**Crystals of space group C222_1: formation energy and effective hole mass**

We ran PBEsol calculations in VASP 6.6.1 for 10 crystals of space group C222_1 and report their formation energy and effective hole mass in the following table.

```
crystal      formation energy (eV/atom)  hole mass (mₑ)
AlIn2As3                        −0.2714           0.085
Si4GeSn                          0.0774           0.159
Mg2CdHg2Te5                     −0.4524           0.159
Al3SbAs2                        −0.3071           0.208
AlGaInP3                        −0.3764           0.239
Al3AsP2                         −0.5245           0.307
MgZnCdS3                        −0.9373           0.458
NaLiAl2Se4                      −0.9894           0.851
NaLiAl2S4                       −1.2099           1.074
Lu3TaO7                         −3.4482           1.701
```

The formation energy ranges from −3.4482 eV/atom for Lu3TaO7 to 0.0774 eV/atom for Si4GeSn. As a rule, the formation energy tends to be lower where the effective hole mass is larger. Against the tendency, the formation energy of Al3SbAs2 is higher than that of Mg2CdHg2Te5 (−0.3071 eV/atom against −0.4524 eV/atom), even though Al3SbAs2 has the larger effective hole mass (0.208 mₑ against 0.159 mₑ).